### A table of nitrogen vacancies in crystals that contain nitrogen with their outward shift of the neighbours and density of states near the Fermi level

For 10 nitrogen vacancies in crystals that contain nitrogen, the outward shift of the neighbours and density of states near the Fermi level were calculated with PBE, using VASP, and are collected in the table that follows.

```
crystal   crystal structure                                               defect  mean outward shift of neighbours (Å)  DOS within 0.4 eV of the Fermi level (states/eV per atom)
AlB4PN4                 R3m            N vacancy (site 1 of 4), cell of 39 atoms                                  0.08                                                       0.11
ZrHf2CN2             I4/mmm                          N vacancy, cell of 29 atoms                                  0.07                                                       0.24
Hf5CN4                 R-3m            N vacancy (site 1 of 2), cell of 29 atoms                                  0.05                                                       0.28
ZrTiN2                P-6m2                          N vacancy, cell of 35 atoms                                  0.05                                                       0.35
TiNbN2                P-6m2                          N vacancy, cell of 35 atoms                                  0.03                                                       0.47
ZrHf3N4              P4/mmm  N vacancy (next to 5 Hf and 1 Zr), cell of 31 atoms                                  0.01                                                       0.32
TaNbN2                   Pm            N vacancy (site 3 of 6), cell of 23 atoms                                  0.01                                                       0.25
WMoN2                  Pmm2   N vacancy (next to 4 Mo and 2 W), cell of 31 atoms                                  0.00                                                       0.47
Fe3N                 P6_322                          N vacancy, cell of 23 atoms                                 -0.05                                                       0.94
TaRuN                P4/nmm                          N vacancy, cell of 23 atoms                                 -0.06                                                       0.68
```

In most cases, the crystals whose density of states near the Fermi level is higher are those whose outward shift of the neighbours is smaller. One exception is the N vacancy in ZrTiN2. Its density of states near the Fermi level of 0.35 states/eV per atom exceeds the 0.25 states/eV per atom of the N vacancy in TaNbN2, while its outward shift of the neighbours, at 0.05 Å, is larger than that of the N vacancy in TaNbN2, at 0.01 Å. Of the crystals in the table, the N vacancy in AlB4PN4 has the largest outward shift of the neighbours, at 0.08 Å, and the N vacancy in TaRuN the smallest, at -0.06 Å.